**Band gaps of crystals that contain arsenic**

Here we have calculated the band gaps for 20 crystals that contain arsenic, using LDA as the method and Quantum ESPRESSO 7.5 as the program, and collected the results in a table. The geometry of each crystal was taken from a previous relaxation, which used PBEsol as its method. The values of mean atomic mass are not outcomes of the calculations but follow from the formula of each crystal.

<table>
<tr><th>crystal</th><th>structure</th><th>mean atomic mass (u)</th><th>band gap (eV)</th></tr>
<tr><td>FeNiAsBr</td><td>P3m1</td><td>67</td><td>0.000</td></tr>
<tr><td>GaAsO4</td><td>P3_121</td><td>35</td><td>3.150</td></tr>
<tr><td>AlGa4InAs2P4</td><td>Cm</td><td>58</td><td>1.053</td></tr>
<tr><td>GaAl3As4</td><td>Amm2</td><td>56</td><td>0.972</td></tr>
<tr><td>AlAs</td><td>Pa-3</td><td>51</td><td>0.270</td></tr>
<tr><td>NbAsP</td><td>Cm</td><td>66</td><td>0.000</td></tr>
<tr><td>Al4AsP3</td><td>I-42m</td><td>34</td><td>1.280</td></tr>
<tr><td>ZrTiNi8As4</td><td>Cmmm</td><td>65</td><td>0.000</td></tr>
<tr><td>Ta3NbAs4P4</td><td>Cm</td><td>88</td><td>0.000</td></tr>
<tr><td>Ca3ZrAs2C</td><td>P-6m2</td><td>53</td><td>0.000</td></tr>
<tr><td>Ga5As3P2</td><td>R3m</td><td>64</td><td>0.674</td></tr>
<tr><td>Al2GaAs2P</td><td>P3m1</td><td>51</td><td>1.175</td></tr>
<tr><td>Ga2In8As8PN</td><td>C2</td><td>85</td><td>0.000</td></tr>
<tr><td>GaIn2AsP2</td><td>I-4m2</td><td>73</td><td>0.228</td></tr>
<tr><td>GaIn2SbAs2</td><td>Imm2</td><td>95</td><td>0.000</td></tr>
<tr><td>CuPd5As2P2</td><td>Fmm2</td><td>81</td><td>0.000</td></tr>
<tr><td>Mg3AsP</td><td>Pmm2</td><td>36</td><td>1.092</td></tr>
<tr><td>Ca3VAs2C</td><td>P-6m2</td><td>48</td><td>0.000</td></tr>
<tr><td>Na3AsS3</td><td>R3c</td><td>34</td><td>2.016</td></tr>
<tr><td>Al3AsP2</td><td>Imm2</td><td>36</td><td>1.359</td></tr>
</table>

As a rule of thumb for this table, a larger band gap mostly comes with a lower mean atomic mass, even if not every pair of crystals follows it. We should not expect the rule to hold for every pair. For Ga5As3P2 and Ca3VAs2C, the band gap values are 0.674 eV and 0.000 eV, so Ga5As3P2 has the larger one, but the mean atomic mass values are 64 u and 48 u, and the mean atomic mass of Ga5As3P2 is higher.